Computed ionisation energy and surface energy for films that contain aluminium

We calculated the ionisation energy and surface energy of 15 films that contain aluminium. The method was PBE. The calculations ran in GPAW 26.7.0.

```
crystal,crystal structure,film,ionisation energy (eV),surface energy (J/m²)
AlAgSe2(110),I-42d,10.7 Å,5.767,0.3
AlIn2P3(10-10),P-3m1,6.6 Å,4.194,0.4
AlIn2As3(100),I-4m2,4.3 Å,5.176,0.4
Al2InSb2As(11-20),P3m1,6.6 Å,4.951,0.5
AlGa2Sb3(11-20),P3m1,6.6 Å,4.713,0.5
AlGaSbAs(11-20),R3m,10.6 Å,4.848,0.5
Al2GaSbAs2(11-20),P3m1,8.4 Å,5.021,0.5
Al3As2N(100),I-4m2,3.8 Å,4.884,0.5
Al2Ga2InAs5(010),Cm,6.2 Å,5.148,0.6
AlGa2As2P(100),Imm2,6.0 Å,5.165,0.8
Al2Ga3AsP4(100),Imm2,7.9 Å,5.370,0.8
AlP(110),zinc blende,5.8 Å,5.580,1.0
ScAlN2(100),C2/m,19.7 Å,4.058,1.0
InAlN2(010),Pmc2_1,17.4 Å,5.033,1.5
AlBN2(11-20),R3m,4.3 Å,4.791,1.5
```

There is no clear link between the ionisation energy and the surface energy in this set.